Debye temperature, volume per atom and shear modulus across crystals of space group Pmm2

This entry records Debye temperature, volume per atom and shear modulus for 16 crystals of space group Pmm2. None of the values are measured: each comes from a MACE-MPA-0 calculation in MACE 0.3.16.

```
crystal        elastic Debye temperature (K)  volume per atom (Å³)  shear modulus (GPa)
InBSbAs                                173.5                 22.81                   13
CdHgSeS                                160.1                 28.64                   13
In4SbAsN2                              193.8                 22.96                   17
Ti2AgPd                                232.0                 16.31                   24
ScHf2Nb                                235.7                 21.36                   37
TiAl3                                  487.6                 16.12                   46
Ni3Cu3Sn2                              316.7                 13.60                   47
Mn2FeCu4Pt                             349.6                 13.11                   60
Al8Co3NiCu3Pt                          422.8                 12.54                   60
CoNiCu2                                415.3                 11.41                   70
Fe3Co5                                 456.3                 11.52                   79
Fe2Ni2PdPt3                            353.4                 13.80                   90
TaNb3P4                                510.8                 15.51                  116
Mo2AsP                                 517.2                 14.99                  123
TaMoN2                                 551.9                 10.48                  158
CrMo7N8                                742.3                  9.75                  203
```

Debye temperature runs from 160.1 K for CdHgSeS up to 742.3 K for CrMo7N8. By and large, the Debye temperature rises with the shear modulus. Crystals whose shear modulus is higher tend to have a Debye temperature that is higher. Fe2Ni2PdPt3 goes against this: its shear modulus is higher than that of TiAl3 (90 GPa against 46 GPa), yet its Debye temperature is lower (353.4 K against 487.6 K). Of the crystals listed, 3 contain molybdenum. Their mean Debye temperature is 603.8 K, whilst the others come to 331.4 K.